Notes on crystals of space group P2_1/c that contain selenium: lattice parameter b, longitudinal speed of sound, Poisson's ratio and formation energy

Below you find the lattice parameter b, longitudinal speed of sound, Poisson's ratio and formation energy for 6 crystals of space group P2_1/c that contain selenium. The numbers are calculated values. We used MACE-MPA-0 in MACE 0.3.16.

| crystal | b (Å) | longitudinal speed of sound (km/s) | Poisson's ratio | formation energy (eV/atom) |
|---|---|---|---|---|
| PdPtSe4 | 6.2328 | 3.688 | 0.3497 | -0.253 |
| TaRuSe4 | 6.1665 | 4.910 | 0.3349 | -0.355 |
| SiSnSe4 | 6.9091 | 3.439 | 0.3263 | -0.134 |
| VInSe4 | 6.4755 | 3.919 | 0.3161 | -0.412 |
| TaSeN | 5.8590 | 4.487 | 0.2879 | -0.731 |
| IrRuSe4 | 6.0331 | 5.751 | 0.2478 | -0.399 |

In most cases a higher Poisson's ratio goes with a higher formation energy. PdPtSe4 and SiSnSe4 break the pattern. PdPtSe4 has the higher Poisson's ratio, at 0.3497 against 0.3263. Its formation energy, -0.253 eV/atom, is lower than the -0.134 eV/atom of SiSnSe4.